Table of band gap, density and lattice parameter a for crystals of space group P-3m1 that contain phosphorus

The band gap, density and lattice parameter a in this table belong to 8 crystals of space group P-3m1 that contain phosphorus and result from calculations with LDA in GPAW 26.7.0.

| crystal | band gap (eV) | density (g/cm³) | a (Å) |
|---|---|---|---|
| BaMn2P2 | 0.000 | 5.721 | 3.713 |
| NaAg2Au2P4 | 0.000 | 7.001 | 4.074 |
| BaZn2P2 | 0.288 | 5.275 | 4.056 |
| AlP2N3 | 0.000 | 3.094 | 3.095 |
| CaZn2P2 | 0.640 | 4.329 | 3.938 |
| SrZn2P2 | 0.635 | 4.840 | 3.998 |
| CaCd2P2 | 0.901 | 5.200 | 4.198 |
| BaMg2P2 | 0.994 | 3.443 | 4.305 |

BaMg2P2 has the largest lattice parameter a in the table, 4.305 Å, and AlP2N3 has the smallest, 3.095 Å. In general, a larger band gap goes with a larger lattice parameter a in this table. Compare CaZn2P2 and NaAg2Au2P4: the band gap is 0.640 eV for CaZn2P2 and 0.000 eV for NaAg2Au2P4, while the lattice parameter a is 3.938 Å and 4.074 Å. So CaZn2P2 has the larger band gap but a smaller lattice parameter a. Go down the group in CaZn2P2 3.938 Å, SrZn2P2 3.998 Å, BaZn2P2 4.056 Å, and the lattice parameter a increases each time.

Expect slightly high densities here, because LDA usually underestimates the volume a little.